**Results for crystals of space group R3m: calculated formation energy and mean nearest-neighbour distance**

The table below lists the formation energy and mean nearest-neighbour distance of 9 crystals of space group R3m, calculated with PET-OMat-S in UPET 0.3.1. The mean atomic mass is determined by the formula of each crystal and is therefore independent of the calculations.

```
crystal,formation energy (eV/atom),mean nearest-neighbour distance (Å),mean atomic mass (u)
BaSrHf2Pt4Bi4,-0.70,2.825,183.2
ScIn3Pt2,-0.66,2.759,129.9
SrZrPd2Sb2,-0.83,2.759,105.9
Al4InSb5,-0.13,2.710,83.2
Ga2In2As3P,-0.26,2.527,78.1
MgCd3SeS3,-0.82,2.547,67.1
GaSbP2,0.00,2.457,63.4
Mg2AsBr,-0.77,2.584,50.9
Si4PbC5,0.25,1.914,38.0
```

With a mean nearest-neighbour distance of 2.825 Å, BaSrHf2Pt4Bi4 stands at the top of the set. Si4PbC5 stands at the bottom, with 1.914 Å. A positive relation between mean atomic mass and mean nearest-neighbour distance is apparent. Crystals whose mean atomic mass is higher generally have a larger mean nearest-neighbour distance, though not in every case. One departure from the trend concerns Ga2In2As3P and Mg2AsBr. With 78.1 u against 50.9 u, Ga2In2As3P has the higher mean atomic mass, but its mean nearest-neighbour distance (2.527 Å) is smaller than that of Mg2AsBr (2.584 Å).